Crystals of two elements compared by density and mean nearest-neighbour distance

We calculated the density and mean nearest-neighbour distance for 15 crystals of two elements, using LDA in VASP, and collected the results in the table that follows. Unlike the other columns, the mean atomic mass follows from the formula alone.

| crystal | mean atomic mass (u) | density (g/cm³) | mean nearest-neighbour distance (Å) |
|---|---|---|---|
| TiH2 (I4/mmm) | 16.6 | 4.06 | 1.88 |
| RbC8 (P6/mmm) | 20.2 | 2.60 | 1.61 |
| Si7C (I-42m) | 26.1 | 2.57 | 2.08 |
| BeCl2 (CdI2 type) | 26.6 | 2.69 | 2.22 |
| VN (zinc blende) | 32.5 | 5.22 | 1.89 |
| Ti3Cu4 (I4/mmm) | 56.8 | 7.24 | 2.53 |
| NiGe (CsCl type) | 65.7 | 8.85 | 2.52 |
| Ru3Si2 (P-3m1) | 71.9 | 8.81 | 2.41 |
| Al2Te3 (R-3c) | 87.4 | 5.56 | 2.73 |
| HfB (Cmcm) | 94.7 | 12.67 | 2.18 |
| YAg (CsCl type) | 98.4 | 7.35 | 3.07 |
| AgSb (Cmcm) | 114.8 | 8.95 | 2.80 |
| Sb2Te (P-3m1) | 123.7 | 6.79 | 2.98 |
| PdPt (P4/nmm) | 150.8 | 17.25 | 2.73 |
| AgW2 (Fmmm) | 158.5 | 16.85 | 2.67 |

The mean atomic mass and the mean nearest-neighbour distance go the same way on the whole, in that the higher the one, the larger the other, as a rule rather than without fail. The tendency does not hold for every pair. HfB has the higher mean atomic mass (94.7 u against 56.8 u for Ti3Cu4), yet its mean nearest-neighbour distance of 2.18 Å is smaller than that of Ti3Cu4, at 2.53 Å. Another exception shows up when you put AgW2 next to YAg. The mean atomic mass of AgW2 is higher, 158.5 u to 98.4 u, while its mean nearest-neighbour distance is smaller, 2.67 Å to 3.07 Å. Of all the crystals here, the mean nearest-neighbour distance is largest for YAg (3.07 Å) and smallest for RbC8 (1.61 Å). Compared with measurement, volumes from LDA are usually slightly too small, which pushes the densities slightly too high.